How crystals that contain tantalum compare in band gap and net spin moment per atom

For 13 crystals that contain tantalum, we calculated the band gap and net spin moment per atom with HSE06, using VASP, and gathered the results in the table. These calculations start from structures that had already been relaxed with another method, r2SCAN. Unlike the other properties, the mean atomic mass needs no calculation beyond simple arithmetic, since it comes straight from the formula.

| crystal | band gap (eV) | mean atomic mass (u) | net moment per atom (μB) |
|---|---|---|---|
| TaFeO4 (Cmm2) | 2.8 | 50 | 0.833 |
| TaFeO4 (C2/m) | 3.0 | 50 | 0.833 |
| TaFeO4 (P2_1/c) | 2.5 | 50 | 0.833 |
| Ta2NbCr3N6 (P31m) | 0.0 | 58 | 0.422 |
| TaCrN2 (P3m1) | 0.0 | 65 | 0.416 |
| TaCrWN3 (P3m1) | 0.0 | 76 | 0.349 |
| TaVO4 (I4_1md) | 2.8 | 49 | 0.333 |
| Ta2NiO6 (P4_2/mnm) | 4.2 | 57 | 0.222 |
| Sr2TaRuO6 (P4/mmm) | 0.0 | 55 | 0.112 |
| Ta2CuO6 (P-42_1m) | 3.2 | 58 | 0.111 |
| TaRuPb2O6 (P4/mmm) | 0.0 | 79 | 0.100 |
| LaTiTaNbO8 (P2) | 2.1 | 49 | 0.083 |
| HfTiTaRuO8 (P-1) | 1.5 | 53 | 0.083 |

Split the table in two. The 3 crystals that contain iron average 0.833 μB in net spin moment per atom, the others 0.223 μB. In this set, the net spin moment per atom does not follow the band gap in any obvious way.